**Calculated Poisson's ratio, density of states near the Fermi level, longitudinal speed of sound and Young's modulus of crystals that contain indium**

This section treats 7 crystals that contain indium. The table gives their Poisson's ratio, density of states near the Fermi level, longitudinal speed of sound and Young's modulus, each computed with PBE in the unnamed code.

| crystal | Poisson's ratio | DOS within 0.2 eV of the Fermi level (states/eV per atom) | longitudinal speed of sound (km/s) | Young's modulus (GPa) |
|---|---|---|---|---|
| ScNbInC (P6_3mc) | 0.2090 | 0.348 | 6.01 | 208 |
| In2TeSe (P4/mmm) | 0.2932 | 0.449 | 3.39 | 55 |
| Y2InPb5 (I4/mmm) | 0.3692 | 0.572 | 2.67 | 39 |
| Mg3ZnIn2 (P-62m) | 0.3752 | 0.383 | 3.49 | 30 |
| MgIn3 (P4/mmm) | 0.3699 | 0.468 | 2.89 | 28 |
| AlIn (R-3m) | 0.4462 | 0.466 | 3.19 | 15 |
| InAuSb2 (R3m) | 0.4619 | 0.661 | 2.68 | 10 |

- The table shows a general tendency for the longitudinal speed of sound to drop as the density of states near the Fermi level grows.
- InAuSb2 and Y2InPb5 depart from the trend. With a density of states near the Fermi level of 0.661 states/eV per atom, InAuSb2 exceeds Y2InPb5 (0.572 states/eV per atom), yet the longitudinal speed of sound of InAuSb2, 2.68 km/s, is higher than that of Y2InPb5, 2.67 km/s.
- Among these crystals, InAuSb2 has the highest density of states near the Fermi level, 0.661 states/eV per atom, and ScNbInC the lowest, 0.348 states/eV per atom.